# Band gap and energy above the bulk for sheets that contain sulfur

Below are the band gap and energy above the bulk of 11 sheets that contain sulfur, as calculated using r2SCAN+D3(BJ) in GPAW.

```
crystal             form  band gap (eV)  energy above the bulk (J/m²)
WMo3Se4S4       2 layers            0.9                          0.50
ZrHfSn2S8       2 layers            1.6                          0.31
HfS2            3 layers            1.6                          0.34
Ga4SeS3         2 layers            2.4                          0.27
CdSnS2      single layer            1.1                          0.32
HfPt2S6     single layer            1.8                          0.32
WMoTe2S2        3 layers            1.1                          0.41
Bi3SbTe4S2      2 layers            0.7                          0.33
SiS2            4 layers            2.0                          0.30
W3MoS8      single layer            1.9                          0.45
TaMoSe2S2       2 layers            0.0                          0.46
```

- There is a general tendency for the energy above the bulk to be lower where the band gap is larger.
- Compare W3MoS8 with CdSnS2: band gap 1.9 eV against 1.1 eV, energy above the bulk 0.45 J/m² against 0.32 J/m². Here the larger band gap comes with a higher energy above the bulk, contrary to the tendency.
- Averaged over the 4 crystals that contain molybdenum, the energy above the bulk is 0.46 J/m². For the others the mean is 0.31 J/m².
- WMo3Se4S4 shows the highest energy above the bulk in the table, at 0.50 J/m², whilst Ga4SeS3 shows the lowest, at 0.27 J/m².